Calculated band gaps of crystals of space group P1 that contain sulfur

Listed below are 6 crystals of space group P1 that contain sulfur together with their band gaps, as calculated with LDA in VASP 6.6.1. The geometries used here come from an earlier relaxation with PBE+D3(BJ). Unlike the other columns, the mean atomic mass is not calculated but read off from the formula.

| crystal | band gap (eV) | mean atomic mass (u) |
|---|---|---|
| PtSeS | 0.00 | 102.04 |
| Sb4Te3SeS2 | 0.23 | 101.29 |
| Se8S | 0.48 | 73.76 |
| Se5S4 | 0.88 | 58.12 |
| Si2Se3S | 1.58 | 54.19 |
| Se2S7 | 1.32 | 42.48 |

In this set, no crystal exceeds Si2Se3S in band gap (1.58 eV), and none falls below PtSeS (0.00 eV). There is a general tendency for the band gap to be smaller where the mean atomic mass is higher. Compare Si2Se3S with Se2S7. Although Si2Se3S has the higher mean atomic mass (54.19 u versus 42.48 u), its band gap of 1.58 eV is larger than that of Se2S7, which is 1.32 eV.